# Calculated volume per atom and density of crystals with the rock-salt structure

For 7 crystals with the rock-salt structure, the volume per atom and density given here were calculated with PET-OMat-S+D3(BJ), using UPET. The mean atomic mass is included for reference. It is derived from the composition, not calculated.

```
crystal  volume per atom (Å³)  mean atomic mass (u)  density (g/cm³)
ZnS                      15.9                  48.7            5.083
LaN                      18.2                  76.5            6.962
CdS                      20.0                  72.2            6.008
AgCl                     20.8                  71.7            5.709
RbF                      22.8                  52.2            3.811
BaS                      32.6                  84.7            4.314
RbBr                     40.9                  82.7            3.358
```

Among the crystals listed, RbBr has the largest volume per atom, at 40.9 Å³, and ZnS the smallest, at 15.9 Å³. The density and the volume per atom tend to move in opposite directions: where the density is higher, the volume per atom is mostly smaller. CdS and ZnS illustrate that the relation is not strict: CdS has the higher density of the two (6.008 g/cm³ against 5.083 g/cm³), yet the larger volume per atom (20.0 Å³ against 15.9 Å³). Heavier atoms on average, 72.2 u against 48.7 u, make CdS denser than ZnS, although the volume per atom of CdS is the larger one.